**Formation energy and volume per atom of crystals that contain aluminium**

For 15 crystals that contain aluminium, formation energy and volume per atom were calculated with LDA using VASP. The results are given below. The mean atomic mass is not a calculated result. It follows directly from the chemical formula.

| crystal | structure | mean atomic mass (u) | formation energy (eV/atom) | volume per atom (Å³) |
|---|---|---|---|---|
| Al3GaSb4 | I-42m | 79.7 | -0.132 | 28.6 |
| TaAlO4 | P-4m2 | 45.3 | -3.165 | 9.5 |
| AlInCu2Se4 | I-4 | 73.1 | -0.511 | 22.1 |
| AlMoO4 | Cmmm | 31.2 | -2.814 | 9.6 |
| ScAlN2 | Pmmn | 25.0 | -1.887 | 9.6 |
| YAlGa2N4 | Pm | 38.9 | -1.156 | 12.3 |
| AlGaB3P3N2 | Cm | 25.0 | -0.377 | 11.8 |
| ScAlGaN3 | P3m1 | 30.6 | -1.380 | 9.4 |
| Zr3HfAl2C2 | P3m1 | 66.3 | -0.718 | 16.5 |
| TaAlCuAg | F-43m | 94.8 | 0.183 | 14.9 |
| AlGa5Sb4As2 | C222 | 84.4 | -0.161 | 26.0 |
| AlIn3Sb3As | R3m | 101.5 | -0.119 | 30.7 |
| AlNi2W | Heusler | 82.1 | -0.185 | 12.2 |
| Al2GaIn3N6 | P31m | 46.0 | -0.714 | 12.8 |
| AlCoNiAs | Pmc2_1 | 54.9 | -0.450 | 12.5 |

- On the whole, formation energy follows mean atomic mass. Entries with a higher mean atomic mass mostly show a higher formation energy.
- The tendency does not hold for TaAlO4 compared with AlGaB3P3N2. Although the mean atomic mass of TaAlO4 is higher (45.3 u against 25.0 u), its formation energy, -3.165 eV/atom, is lower than the -0.377 eV/atom of AlGaB3P3N2.
- Splitting the table into the 3 crystals that contain antimony and the remainder gives mean formation energies of -0.137 eV/atom and -1.098 eV/atom, respectively.